Here we look at 13 crystals that contain nitrogen. Their band gaps were calculated in FLEUR MaX-R8.1 with LDA, and the table below shows the results. Before these calculations, all structures were relaxed with a different method, r2SCAN+rVV10. The mean atomic mass in the table is not a result of the calculations, since it follows directly from the chemical formula.

| crystal | band gap (eV) | mean atomic mass (u) |
|---|---|---|
| Ga3SbN2 (P3m1) | 0.00 | 60 |
| ZnGeN2 (P-6m2) | 0.00 | 42 |
| InBN2 (P-6m2) | 0.00 | 38 |
| GaBPN (P3m1) | 0.00 | 31 |
| ZnSiN2 (P-6m2) | 0.00 | 30 |
| InB2N3 (Fmm2) | 1.93 | 30 |
| GaBN2 (P3m1) | 0.89 | 27 |
| AlB2N3 (Cm) | 2.64 | 15 |
| BN (zinc blende) | 4.35 | 12 |
| BN (NiAs type) | 1.68 | 12 |
| BN (P-6m2) | 4.17 | 12 |
| BN (Fmm2) | 3.26 | 12 |
| BN (R3m) | 3.94 | 12 |

Crystals with a higher mean atomic mass tend to have a smaller band gap. Not every pair follows the trend. Compare AlB2N3 and BN (NiAs type): the mean atomic mass is 15 u for AlB2N3 and 12 u for BN (NiAs type), while the band gap is 2.64 eV and 1.68 eV, so here the band gap is larger for the crystal whose mean atomic mass is higher. For the 10 crystals in the table that contain boron, the band gap averages 2.29 eV. The other crystals have a mean band gap of 0.00 eV.

The band gaps from LDA are usually smaller than measured band gaps.